# Calculated density of states near the Fermi level and work function for films that contain tin

Calculations with PBEsol in GPAW 26.7.0 supplied the density of states near the Fermi level and work function shown for the 8 films that contain tin in this table.

| crystal | crystal structure | film | DOS within 0.2 eV of the Fermi level (states/eV per atom) | work function (eV) |
|---|---|---|---|---|
| TaCu2Sn(10-10) | – | 7 Å, Ta at the surface | 1.109 | 4.77 |
| SiSn2(110) | – | 12 Å, Si at the surface | 0.700 | 4.91 |
| Au2SnTe3(100) | Imm2 | 9.1 Å | 0.567 | 4.96 |
| HfSn(11-20) | – | 8 Å, Hf at the surface | 0.524 | 3.73 |
| Ca2GeSn(010) | Amm2 | 7.0 Å | 0.512 | 3.38 |
| AgAu2Sn3(110) | – | 15 Å, Ag at the surface | 0.450 | 4.20 |
| Mg2AgSn2(001) | I4_1/amd | 15.7 Å | 0.389 | 4.04 |
| K2Sn2TeC(11-20) | P3m1 | 5.7 Å | 0.245 | 2.11 |

- The highest density of states near the Fermi level in the set belongs to TaCu2Sn(10-10) (1.109 states/eV per atom), and the lowest belongs to K2Sn2TeC(11-20) (0.245 states/eV per atom).
- On the whole, the work function follows the density of states near the Fermi level. Where the density of states near the Fermi level is higher, the work function is usually larger too.
- Not every pair follows it, however. For TaCu2Sn(10-10) the density of states near the Fermi level is 1.109 states/eV per atom and for Au2SnTe3(100) it is 0.567 states/eV per atom, so TaCu2Sn(10-10) has the higher density of states near the Fermi level, but its work function of 4.77 eV is smaller than the 4.96 eV found for Au2SnTe3(100).